Band gaps calculated for crystals of three elements

Listed here are 10 crystals of three elements together with their band gaps, which were obtained from PBE0 calculations in VASP. For every crystal, the structure entering these calculations had first been relaxed with PBEsol. As for the mean atomic mass, it is fixed by the formula and does not depend on the calculations.

| crystal | structure | mean atomic mass (u) | band gap (eV) |
|---|---|---|---|
| Mg3Ti2O7 | Cmc2_1 | 23 | 5.3 |
| Mg2GeO4 | spinel | 26 | 5.9 |
| Y3ScO6 | R3 | 41 | 6.9 |
| WMoO6 | P4cc | 47 | 2.6 |
| ScBiO3 | P6_3/mmc | 60 | 3.5 |
| Lu3TaO7 | C222_1 | 74 | 5.7 |
| Mg4AsI5 | P-62m | 81 | 2.6 |
| Ba3GeSe4 | Pm-3m | 100 | 2.1 |
| Ba4GeBr4 | P-43m | 105 | 1.2 |
| Au3AsS3 | R3c | 109 | 2.7 |

Across the table, the band gap ranges from 1.2 eV for Ba4GeBr4 to 6.9 eV for Y3ScO6. In most cases, a larger band gap goes together with a lower mean atomic mass. One deviation concerns Y3ScO6 and Mg3Ti2O7, where the band gap is larger for Y3ScO6 (6.9 eV, compared with 5.3 eV for Mg3Ti2O7) but the mean atomic mass of Y3ScO6 (41 u) is higher than that of Mg3Ti2O7 (23 u). The 6 crystals that contain oxygen have a mean band gap of 5.0 eV, compared with 2.1 eV for the rest.